Calculated maximum shift of a host atom and maximum gap near the Fermi level of point defects in crystals that contain cadmium

The maximum shift of a host atom and maximum gap near the Fermi level of 17 point defects in crystals that contain cadmium were computed with LDA in CP2K. The table collects the results.

| crystal | crystal structure | defect | max. shift of a host atom (Å) | max. gap near the Fermi level (eV) |
|---|---|---|---|---|
| MgCdSeS | R3m | S-on-Se antisite, cell of 28 atoms | 0.10 | 1.201 |
| Cd6Se5S | Cm | Se vacancy (site 5 of 5), cell of 23 atoms | 0.84 | 0.953 |
| Cd2TeSe | P-4m2 | Te vacancy, +2% biaxial strain in the (001) plane, cell of 31 atoms | 0.87 | 0.949 |
| ZnCdTe2 | P3m1 | Zn vacancy, cell of 35 atoms | 0.35 | 0.922 |
| Cd5Te4Se | R3m | Cd vacancy (site 3 of 5), cell of 29 atoms | 0.42 | 0.772 |
| In2CdO4 | spinel | H interstitial, cell of 29 atoms | 0.41 | 0.770 |
| Zn5Cd5Te8S2 | Cm | Zn interstitial, cell of 41 atoms | 1.10 | 0.718 |
| Cd2I3Cl | R-3m | Cd interstitial, cell of 25 atoms | 0.25 | 0.697 |
| Mg5ZnCdSe7 | Imm2 | Se vacancy (site 2 of 7), cell of 27 atoms | 1.06 | 0.633 |
| CdTe | zinc blende | Te-on-Cd antisite, cell of 32 atoms | 0.31 | 0.551 |
| MgZnCd3Te5 | R3m | Zn-on-Te antisite (next to 3 Cd and 1 Zn), cell of 30 atoms | 0.30 | 0.518 |
| Cd6SnO8 | Fm-3m | Sn interstitial, cell of 31 atoms | 0.10 | 0.481 |
| CdSbSe3 | – | Sb vacancy, sheet, cell of 29 atoms | 1.33 | 0.467 |
| Cd3Hg3Te4Se2 | Cm | Se vacancy (site 1 of 2), cell of 23 atoms | 1.45 | 0.353 |
| TiCdSb2S6 | R3 | Sb vacancy (site 1 of 2), cell of 29 atoms | 0.70 | 0.338 |
| ZnCd5Te3Se3 | Cm | Se-on-Te antisite (next to 3 Cd and 1 Zn), cell of 36 atoms | 0.16 | 0.294 |
| KCdSb | P4/nmm | Sb interstitial, cell of 49 atoms | 1.33 | 0.212 |

- The maximum gap near the Fermi level ranges from 0.212 eV for the Sb interstitial in KCdSb to 1.201 eV for the S-on-Se antisite in MgCdSeS.
- In this set, the maximum gap near the Fermi level does not follow the maximum shift of a host atom in any clear way.
- The mean maximum gap near the Fermi level is 0.339 eV over the 3 crystals that contain antimony and 0.701 eV over the remaining ones.